The 7 films with (100) faces in the table are listed with their ionisation energy, electron affinity and minimum direct gap. These were obtained from calculations with HISS in the unnamed plane-wave code. The crystal structures had been relaxed with r2SCAN beforehand.

| crystal | crystal structure | film | ionisation energy (eV) | electron affinity (eV) | minimum direct gap (eV) |
|---|---|---|---|---|---|
| FeAsSe(100) | P2_1/c | 10.7 Å | 5.7 | 4.27 | 1.47 |
| RhP2(100) | P2_1/c | 15.8 Å | 5.8 | 5.33 | 0.58 |
| V2O5(100) | Pmmn | 8.8 Å | 9.0 | 5.18 | 3.86 |
| CaPdBN(100) | P4/nmm | 9.3 Å | 3.1 | 2.80 | 0.56 |
| BaSrCa2Sb2O(100) | I4mm | 4.8 Å | 2.7 | 1.49 | 1.19 |
| Ag2S3(100) | Fdd2 | 9.0 Å | 6.5 | 4.48 | 2.04 |
| MgNb2S4(100) | Pnnm | 5.7 Å | 4.5 | 3.70 | 0.80 |

In the table, RhP2(100) has the largest electron affinity, at 5.33 eV, and BaSrCa2Sb2O(100) has the smallest electron affinity, at 1.49 eV. A larger electron affinity generally goes with a higher ionisation energy. An exception: RhP2(100), with a larger electron affinity than V2O5(100) (5.33 eV against 5.18 eV), has an ionisation energy of 5.8 eV, which is lower than the 9.0 eV of V2O5(100).